Table of density, maximum zone-centre phonon frequency without LO shift, elastic constant C13 and transverse speed of sound for crystals that contain aluminium

The density, maximum zone-centre phonon frequency without LO shift, elastic constant C13 and transverse speed of sound were calculated for 13 crystals that contain aluminium. The method is MACE-MPA-0. The program is MACE 0.3.16.

| crystal | structure | density (g/cm³) | max. phonon at Γ, no LO shift (cm⁻¹) | C13 (GPa) | transverse speed of sound (km/s) |
|---|---|---|---|---|---|
| GaAlSb2 | P3m1 | 4.73 | 279 | 27 | 2.33 |
| Al2In5Sb7 | R3m | 5.13 | 285 | 24 | 1.90 |
| AlGa5As5P | P3m1 | 4.66 | 340 | 38 | 2.73 |
| VAl3O6 | R3 | 4.11 | 675 | 125 | 5.19 |
| Ti3Al2Cu2 | I4mm | 5.18 | 278 | 110 | 3.42 |
| AlInS3 | R-3c | 4.01 | 352 | 40 | 2.45 |
| La2ScAlO6 | R-3 | 6.04 | 678 | 100 | 3.39 |
| Al2CS | P3m1 | 2.60 | 705 | 33 | 4.63 |
| Al2InCuO4 | P-6m2 | 5.38 | 723 | 43 | 3.76 |
| Li2LaAl3 | P6/mmm | 3.33 | 468 | 30 | 3.49 |
| Al3NiCuPt | P3m1 | 8.33 | 316 | 104 | 2.02 |
| Al3Co | P-3m1 | 4.13 | 280 | 65 | 3.11 |
| Al3Ga5As4P4 | R3m | 4.00 | 427 | 44 | 3.15 |

The transverse speed of sound is highest for VAl3O6 (5.19 km/s) and lowest for Al2In5Sb7 (1.90 km/s). Crystals with a higher maximum zone-centre phonon frequency without LO shift mostly have a higher transverse speed of sound. The tendency does not hold for AlInS3 and Ti3Al2Cu2. The maximum zone-centre phonon frequency without LO shift of AlInS3 is higher (352 cm⁻¹, against 278 cm⁻¹ for Ti3Al2Cu2). Its transverse speed of sound is lower (2.45 km/s, against 3.42 km/s). Among the crystals, 3 contain oxygen. On average, their transverse speed of sound is 4.11 km/s. The remaining crystals average 2.92 km/s. For VAl3O6, the maximum zone-centre phonon frequency without LO shift is 675 cm⁻¹ and the transverse speed of sound is 5.19 km/s. For La2ScAlO6, they are 678 cm⁻¹ and 3.39 km/s. So the maximum zone-centre phonon frequency without LO shift matches closely, but the transverse speed of sound clearly differs. Not every crystal in this list may be possible to make. The calculations do not decide this. Some exist only on paper.